# A table of volume per atom and net spin moment per atom for crystals of space group P-62c

We worked through 10 crystals of space group P-62c in VASP, computing the volume per atom and net spin moment per atom of each with PBE, and the results went into the table below.

| crystal | volume per atom (Å³) | net moment per atom (μB) |
|---|---|---|
| NbVCrN3 | 10.15 | 0.22 |
| ZrVZn | 17.38 | 0.00 |
| Zr3Ga3Ni2Pt | 16.58 | 0.00 |
| Zr3Tl3Co2Rh | 19.01 | 0.00 |
| V3Fe2CoSn3 | 15.62 | 0.03 |
| VCoSn | 15.17 | 0.01 |
| HfMnPt | 17.36 | 0.00 |
| HfCoSn | 17.39 | 0.00 |
| Ta3Al3CoPt2 | 15.72 | 0.00 |
| HfFePd | 16.52 | 0.72 |

The largest volume per atom in the table belonged to Zr3Tl3Co2Rh (19.01 Å³), and the smallest volume per atom belonged to NbVCrN3 (10.15 Å³). When we lined up volume per atom against net spin moment per atom, the crystals with a larger volume per atom mostly had a smaller net spin moment per atom, though not in every case. An exception we marked was HfFePd. Its volume per atom of 16.52 Å³ was larger than the 15.17 Å³ of VCoSn, but its net spin moment per atom of 0.72 μB came out larger than the 0.01 μB of VCoSn. With almost equal volumes per atom (16.58 Å³ for Zr3Ga3Ni2Pt, 16.52 Å³ for HfFePd), the two still differed clearly in net spin moment per atom, 0.00 μB against 0.72 μB. When we split the table, the 4 crystals that contain vanadium averaged a volume per atom of 14.58 Å³ and the rest one of 17.10 Å³.